# Crystals of space group P-6m2 compared by Young's modulus and formation energy

This table covers 7 crystals of space group P-6m2. The Young's modulus and formation energy shown for each were calculated with PBE, with CP2K as the code.

```
crystal     Young's modulus (GPa)  formation energy (eV/atom)
VWC2                        277.5                       -0.22
Al3Ir                        90.7                       -0.28
LaYAl6                      103.3                       -0.44
Al4AsPS3                     43.4                       -0.48
BaSrZn2Ge2                   70.2                       -0.50
Al4P2S3                      58.8                       -0.51
SrScGeH                      69.2                       -0.56
```

Of all the crystals listed, VWC2 has the highest Young's modulus at 277.5 GPa, while Al4AsPS3 has the lowest at 43.4 GPa. Broadly speaking, the crystals whose Young's modulus is higher are also the ones whose formation energy is higher. For SrScGeH against Al4AsPS3 it works the other way: the higher Young's modulus belongs to SrScGeH (69.2 GPa against 43.4 GPa), but the formation energy of SrScGeH is lower (-0.56 eV/atom against -0.48 eV/atom).